Mean nearest-neighbour distance and transverse speed of sound of crystals of space group P4/mmm

The table we put together listed the mean nearest-neighbour distance and transverse speed of sound of 17 crystals of space group P4/mmm, all calculated with PBEsol in VASP 6.6.1.

```
crystal    mean nearest-neighbour distance (Å)  transverse speed of sound (km/s)
ZrTiN2                                    2.20                             5.163
Ca3MgO4                                   2.23                             4.970
ZrCrN2                                    2.18                             4.798
ZrVB2                                     2.28                             4.447
CaZnO2                                    2.26                             4.042
TiGa                                      2.77                             3.411
Li5HfAs2N                                 2.23                             3.256
AlCo2Ir                                   2.51                             3.212
Ti3Co                                     2.61                             3.112
SrCa2BiN                                  2.67                             2.942
PdRuSi2                                   2.55                             2.636
HfNbGe2                                   2.64                             2.415
CaPbF4                                    2.41                             2.294
CaPbSe2                                   3.00                             2.190
LuIn2Si                                   2.98                             1.937
KAgCl2                                    2.89                             1.757
CsSnICl2                                  3.06                             1.556
```

As a tendency rather than a strict rule, the crystals with the larger mean nearest-neighbour distances had the lower transverse speeds of sound. An exception we marked was TiGa. Its mean nearest-neighbour distance of 2.77 Å was larger than the 2.41 Å of CaPbF4, but its transverse speed of sound of 3.411 km/s came out higher than the 2.294 km/s of CaPbF4. The mean nearest-neighbour distance alone did not settle the transverse speed of sound. ZrTiN2 at 2.20 Å and Li5HfAs2N at 2.23 Å were close in mean nearest-neighbour distance, yet their transverse speeds of sound were 5.163 km/s and 3.256 km/s. The largest mean nearest-neighbour distance in the table belonged to CsSnICl2 (3.06 Å), and the smallest mean nearest-neighbour distance belonged to ZrCrN2 (2.18 Å).

Calculations like these did not tell us whether all of these crystals can be made, and some of them exist only on paper.